**Calculated electron affinity, ionisation energy, mean nearest-neighbour distance and minimum direct gap for films with (010) faces**

Here are 11 films with (010) faces with their electron affinity, ionisation energy, mean nearest-neighbour distance and minimum direct gap. The values come from PBEsol calculations run in the unnamed code.

| crystal | crystal structure | film | electron affinity (eV) | ionisation energy (eV) | mean nearest-neighbour distance (Å) | minimum direct gap (eV) |
|---|---|---|---|---|---|---|
| Ba2LaTaO6(010) | C2/m | 6.0 Å | 2.26 | 4.58 | 2.127 | 2.4 |
| ScAlN2(010) | Pna2_1 | 3.4 Å | 2.33 | 4.34 | 1.853 | 2.0 |
| InI(010) | – | 12 Å, In at the surface | 3.26 | 4.56 | 3.188 | 1.5 |
| SbPO4(010) | P2_1/m | 10.9 Å | 3.33 | 6.84 | 1.646 | 3.8 |
| NaLiAl2Se4(010) | C222_1 | 9.6 Å | 3.47 | 4.60 | 2.474 | 1.2 |
| ZnCdTe2(010) | Cm | 6.6 Å | 3.68 | 5.23 | 2.641 | 1.6 |
| ScAlIn2N4(010) | – | 8 Å, N at the surface | 3.72 | 4.92 | 1.968 | 1.2 |
| ZnCd3HgTe5(010) | Cm | 6.8 Å | 3.79 | 5.16 | 2.703 | 1.4 |
| Mg6Se5S(010) | C2/m | 11.5 Å | 3.80 | 5.02 | 2.590 | 1.2 |
| VTlO3(010) | Pbcm | 11.0 Å | 4.15 | 6.86 | 1.876 | 2.7 |
| CdGeN2(010) | Pna2_1 | 3.4 Å | 4.31 | 5.73 | 1.861 | 1.6 |

As a rule, though with exceptions, the ionisation energy is higher where the electron affinity is larger. Mg6Se5S(010) and SbPO4(010) go against this. Mg6Se5S(010) has the larger electron affinity of the two (3.80 eV against 3.33 eV), yet its ionisation energy is lower: 5.02 eV against 6.84 eV. The 3 crystals that contain cadmium have a mean electron affinity of 3.93 eV, the others one of 3.29 eV.